# Calculated distance to the site's neighbours and change in volume per atom for point defects in crystals that contain gallium

Below are the distance to the site's neighbours and change in volume per atom of 13 point defects in crystals that contain gallium. The calculations used GFN1-xTB as implemented in tblite 0.8.0.

| crystal | crystal structure | defect | mean distance to neighbours (Å) | change in volume (%) |
|---|---|---|---|---|
| Al2GaInP4 | P-4m2 | 12.5% Bi | 2.6437 | 6.6 |
| Al4Ga2As3P3 | Pm | Te-doped, cell of 24 atoms | 2.6826 | 4.1 |
| Al5GaP6 | C222 | S-doped, cell of 24 atoms | 2.4388 | 1.9 |
| Al4GaAs4P | R3m | Se-doped, cell of 40 atoms | 2.5462 | 1.9 |
| AlGaInP3 | P3m1 | Hg-doped, cell of 24 atoms | 2.6063 | 1.5 |
| Al2GaP3 | Imm2 | Sn-doped, −2% biaxial strain in the (100) plane, cell of 30 atoms | 2.5938 | 1.4 |
| Ga5InAs3P3 | Pm | S-doped, cell of 24 atoms | 2.5417 | 1.3 |
| GaAlAs2 | R3m | 12.5% Sn | 2.6939 | 0.7 |
| GaP | I-4m2 | Zn-doped, +1.2% biaxial strain in the (001) plane, cell of 32 atoms | 2.5069 | 0.3 |
| Ga5InBAs7 | R3m | 5% Be | 2.2942 | -1.6 |
| Ga3AlAs4 | Amm2 | Be-doped, cell of 32 atoms | 2.3448 | -1.8 |
| AlGa2As2P | Pm | N-doped, cell of 24 atoms | 2.1568 | -4.0 |
| Ga3As2P | P3m1 | N-doped, cell of 24 atoms | 2.2106 | -4.1 |

Crystals with a larger change in volume per atom mostly have a larger distance to the site's neighbours as well. S-doped Al5GaP6 and GaAlAs2 with 12.5% Sn go against this tendency. S-doped Al5GaP6 has the larger change in volume per atom (1.9 % against 0.7 %), yet its distance to the site's neighbours is smaller: 2.4388 Å against 2.6939 Å. The change in volume per atom ranges from -4.1 % for N-doped Ga3As2P to 6.6 % for Al2GaInP4 with 12.5% Bi. The 8 crystals that contain arsenic have a mean change in volume per atom of -0.4 %, the others a mean of 2.3 %.